Formation energy and mean nearest-neighbour distance of crystals that contain silicon

The table below lists formation energy and mean nearest-neighbour distance for 6 crystals that contain silicon, calculated with RPBE+D3 in GPAW.

| crystal | structure | formation energy (eV/atom) | mean nearest-neighbour distance (Å) |
|---|---|---|---|
| SiC | WC type | 1.023 | 2.0912 |
| SiC | NiAs type | 0.493 | 2.0389 |
| SiC | Cm | 0.455 | 1.7526 |
| SiSnC2 | P3m1 | 0.412 | 1.9661 |
| SiPbP2 | P3m1 | 0.018 | 2.3648 |
| SiC | zinc blende | -0.250 | 1.8969 |

There is no discernible trend of formation energy with mean nearest-neighbour distance among these entries. Mean nearest-neighbour distance ranges from 1.7526 Å for SiC (Cm) to 2.3648 Å for SiPbP2.